### Computed mean nearest-neighbour distance and density for crystals of space group I-4m2

The table below collects the mean nearest-neighbour distance and density for 7 crystals of space group I-4m2, computed with PET-MAD-S 1.6 in UPET. Keep in mind that the mean atomic mass is not an output of the calculations, because the formula fixes it.

| crystal | mean nearest-neighbour distance (Å) | density (g/cm³) | mean atomic mass (u) |
|---|---|---|---|
| InSb | 3.0361 | 7.13 | 118.3 |
| LaGa3Pd | 2.6895 | 7.77 | 90.9 |
| In2CuBiSe2 | 2.5985 | 6.36 | 110.0 |
| Si4Sn | 2.4206 | 3.37 | 46.2 |
| YSc2InN4 | 2.2595 | 5.78 | 43.7 |
| YSc2GaN4 | 2.2236 | 5.31 | 38.1 |
| YSc2AlN4 | 2.1614 | 4.68 | 32.7 |

Nothing in the table has a mean nearest-neighbour distance above that of InSb, 3.0361 Å, or below that of YSc2AlN4, 2.1614 Å. Most of the time, the crystal with the larger mean nearest-neighbour distance is also the one with the higher mean atomic mass. Take LaGa3Pd and In2CuBiSe2, though. The mean nearest-neighbour distance of LaGa3Pd is larger, 2.6895 Å to 2.5985 Å, but its mean atomic mass, at 90.9 u, is lower than the 110.0 u of In2CuBiSe2. Here is a group trend. Moving one element down its column of the periodic table, the mean nearest-neighbour distance grows each time: YSc2AlN4 2.1614 Å, YSc2GaN4 2.2236 Å, YSc2InN4 2.2595 Å.

These are calculations, so they do not show whether every crystal here can be made. A few exist only on paper.